The table lists volume per atom and formation energy for 12 crystals that contain lead, calculated with PBEsol in VASP 6.6.1.

| crystal | volume per atom (Å³) | formation energy (eV/atom) |
|---|---|---|
| Tl4PbI6 (Pbam) | 37.8 | −0.7696 |
| Pb4TeS3 (Cm) | 33.5 | −0.3564 |
| CdPb3Te4 (I4/mmm) | 31.9 | −0.3255 |
| BaMg2PbSb (Pmm2) | 29.5 | −0.5358 |
| Cd2PbS3 (I-4m2) | 27.8 | −0.4814 |
| Si2Ge4SnPb (I-4) | 25.3 | 0.1139 |
| Ge7Pb (P3m1) | 24.8 | 0.1211 |
| Zr3Hf3AlPb (R-3) | 21.0 | −0.1764 |
| GeSnPb6C6 (R3m) | 19.6 | 1.2572 |
| CuAg2Pb (Pmn2_1) | 18.0 | 0.1430 |
| HgMo4Pb (C2/m) | 17.3 | 0.4032 |
| Si5PbC6 (Cm) | 11.5 | 0.1353 |

Of all entries, Tl4PbI6 has the largest volume per atom (37.8 Å³) and Si5PbC6 the smallest volume per atom (11.5 Å³). The volume per atom and the formation energy tend to move in opposite directions: a larger volume per atom usually comes with a lower formation energy. The tendency does not hold for GeSnPb6C6 and Si5PbC6. The volume per atom of GeSnPb6C6 is larger, at 19.6 Å³ against 11.5 Å³, but its formation energy is higher: 1.2572 eV/atom against 0.1353 eV/atom.